**Computed values of volume per atom and maximum zone-centre phonon frequency without LO shift for crystals of space group Cmcm**

The following values of volume per atom and maximum zone-centre phonon frequency without LO shift were obtained from PBEsol calculations in the unnamed code for 12 crystals of space group Cmcm.

| crystal | volume per atom (Å³) | max. phonon at Γ, no LO shift (cm⁻¹) |
|---|---|---|
| InPbI3 | 39.1 | 106 |
| TlPbI3 | 39.6 | 106 |
| LaAu | 26.6 | 123 |
| ZrPb2 | 24.6 | 159 |
| BaAsF | 23.2 | 245 |
| Nb3Mo | 16.8 | 248 |
| Rh2W | 14.1 | 250 |
| Ti2Ta | 17.1 | 251 |
| LaSi | 24.7 | 332 |
| CaSi | 23.0 | 382 |
| SrCuSO | 18.4 | 535 |
| Ta2WC3 | 10.7 | 665 |

- In most cases, the crystals with a higher maximum zone-centre phonon frequency without LO shift are those with a smaller volume per atom.
- An exception is found in LaSi and Nb3Mo: although the maximum zone-centre phonon frequency without LO shift of LaSi is higher (332 cm⁻¹ against 248 cm⁻¹), its volume per atom is larger than that of Nb3Mo (24.7 Å³ against 16.8 Å³).
- A further exception is CaSi. Its maximum zone-centre phonon frequency without LO shift of 382 cm⁻¹ is higher than the 250 cm⁻¹ of Rh2W, yet its volume per atom, 23.0 Å³, is larger than that of Rh2W (14.1 Å³).
- The mean maximum zone-centre phonon frequency without LO shift is 124 cm⁻¹ for the 3 crystals that contain lead and 337 cm⁻¹ for the others.